**Minimum direct gap, electron affinity and ionisation energy for a set of films that contain nitrogen**

Data: minimum direct gap, electron affinity and ionisation energy of 11 films that contain nitrogen, each value calculated in SIESTA with PBE+D3(BJ). Before these calculations, the structures were relaxed with PBE.

| crystal | crystal structure | film | minimum direct gap (eV) | electron affinity (eV) | ionisation energy (eV) |
|---|---|---|---|---|---|
| SiGeN2O(010) | Cm | 9.0 Å | 1.8 | 4.7 | 6.428 |
| ZnSiN2(010) | Pna2_1 | 6.3 Å | 2.8 | 3.6 | 6.013 |
| Sn3N4(0001) | P6_3/m | 3.5 Å | 1.3 | 4.7 | 5.942 |
| Si3N4(0001) | P6_3/m | 4.4 Å | 1.3 | 4.6 | 5.774 |
| LiPN2(110) | I-42d | 4.8 Å | 2.8 | 2.9 | 5.643 |
| AlN(10-10) | wurtzite | 10.8 Å | 2.7 | 2.9 | 5.580 |
| AlGaPN(11-20) | R3m | 5.3 Å | 0.8 | 4.5 | 5.149 |
| InAlN2(100) | Pna2_1 | 14.4 Å | 1.2 | 4.1 | 5.125 |
| Ga2InN3(010) | Cm | 15.0 Å | 0.8 | 4.3 | 5.120 |
| GaIn2As2N(100) | I-4m2 | 4.0 Å | 0.3 | 4.2 | 4.536 |
| SrMg2N2(11-20) | P-3m1 | 3.6 Å | 0.7 | 1.9 | 2.548 |

Of the crystals in the table, 3 contain gallium. Their mean minimum direct gap is 0.6 eV, against 1.8 eV for the remaining ones. A larger minimum direct gap generally goes with a higher ionisation energy. Compare LiPN2(110) with SiGeN2O(010): the minimum direct gap is 2.8 eV and 1.8 eV, so LiPN2(110) has the larger minimum direct gap. The ionisation energy of LiPN2(110) (5.643 eV) is nevertheless lower than that of SiGeN2O(010) (6.428 eV).